### Crystals of four elements: calculated net spin moment per atom, band gap on the k-point mesh and volume per atom

The table below lists the net spin moment per atom, band gap on the k-point mesh and volume per atom of 8 crystals of four elements, as calculated with PBE+U in VASP 6.6.1. Zero stands for any gap under 0.1 eV.

| crystal | structure | net moment per atom (μB) | gap on the k-point mesh (eV) | volume per atom (Å³) |
|---|---|---|---|---|
| Gd2GaOs2B2 | C2/c | 2.05 | 0.00 | 16.39 |
| Eu2Au12As6P | P-3 | 0.67 | 0.00 | 20.85 |
| NaTiFeF6 | P321 | 0.26 | 0.29 | 12.94 |
| Ti2NiCuF11 | C2/m | 0.13 | 0.33 | 12.68 |
| CrFeAg2F7 | Imma | 0.64 | 1.22 | 14.27 |
| Li3Mn2InO6 | C2/m | 0.00 | 1.66 | 10.22 |
| LiNi2SbO4 | P4/nmm | 0.00 | 1.67 | 13.01 |
| SrAl2Fe2O7 | C2/c | 0.00 | 3.16 | 14.48 |

Averaged over the 3 crystals that contain oxygen, the net spin moment per atom is 0.00 μB. For the rest of the table the mean is 0.75 μB. As a broad tendency, the crystals with a larger net spin moment per atom are the ones with a smaller band gap on the k-point mesh, though not in every case. The tendency does not hold for CrFeAg2F7 and NaTiFeF6. Here the crystal with the larger net spin moment per atom is CrFeAg2F7 (0.64 μB against 0.26 μB), but the band gap on the k-point mesh of CrFeAg2F7 (1.22 eV) is larger than that of NaTiFeF6 (0.29 eV).